## Table: Debye temperature, elastic constant C11 and elastic constant C44 of crystals of space group I4/mmm

The table lists 9 crystals of space group I4/mmm together with their Debye temperature, elastic constant C11 and elastic constant C44. All values were calculated with MACE-MPA-0 in MACE.

| crystal | elastic Debye temperature (K) | C11 (GPa) | C44 (GPa) |
|---|---|---|---|
| Al2Ru | 587.6 | 273.20 | 144.72 |
| Nb8Sn | 259.5 | 215.81 | 28.19 |
| Zr3HfN4 | 550.8 | 493.39 | 100.37 |
| Ti2NbN3 | 708.6 | 456.35 | 91.44 |
| AlPd8 | 280.3 | 236.45 | 78.48 |
| V7Fe | 449.1 | 303.84 | 55.06 |
| Sr3Al2O6 | 539.7 | 188.20 | 69.64 |
| Fe12PdPt3 | 288.4 | 254.68 | 88.19 |
| Al3Fe4 | 480.2 | 164.12 | 105.37 |

The Debye temperature and the elastic constant C44 tend to move together. A crystal with a higher Debye temperature usually has a higher elastic constant C44 as well. The tendency does not hold everywhere. Take Ti2NbN3 and Al3Fe4. The Debye temperature of Ti2NbN3 is 708.6 K and that of Al3Fe4 is 480.2 K, so Ti2NbN3 has the higher Debye temperature. Even so, the elastic constant C44 of Ti2NbN3 is lower than that of Al3Fe4, 91.44 GPa compared with 105.37 GPa.